Electron mean free path at 300 K, electron–phonon coupling constant and density of crystals of space group P6_3/mmc that contain carbon

In this table, 7 crystals of space group P6_3/mmc that contain carbon appear with their electron mean free path at 300 K, electron–phonon coupling constant and density. None of the numbers were measured. All were calculated with r2SCAN in the unnamed code.

| crystal | electron mean free path at 300 K (nm) | electron–phonon coupling λ | density (g/cm³) |
|---|---|---|---|
| V2GeC | 4.54 | 0.49 | 6.599 |
| Ti2InC | 18.37 | 0.14 | 6.156 |
| Ti2GeC | 7.43 | 0.36 | 5.632 |
| Ti2AlC | 15.67 | 0.16 | 4.037 |
| Hf2GaC | 9.89 | 0.29 | 11.240 |
| Hf2InC | 16.43 | 0.17 | 11.418 |
| Ti2GaC | 12.07 | 0.18 | 5.412 |

The highest density in the table belongs to Hf2InC, at 11.418 g/cm³, and the lowest to Ti2AlC, at 4.037 g/cm³. As far as this table goes, density does not follow electron–phonon coupling constant in any clear way. The density increases steadily down the group: Ti2AlC 4.037 g/cm³, Ti2GaC 5.412 g/cm³, Ti2InC 6.156 g/cm³. For the crystals that contain titanium, 4 in number, the mean density is 5.309 g/cm³. The rest come to 9.752 g/cm³.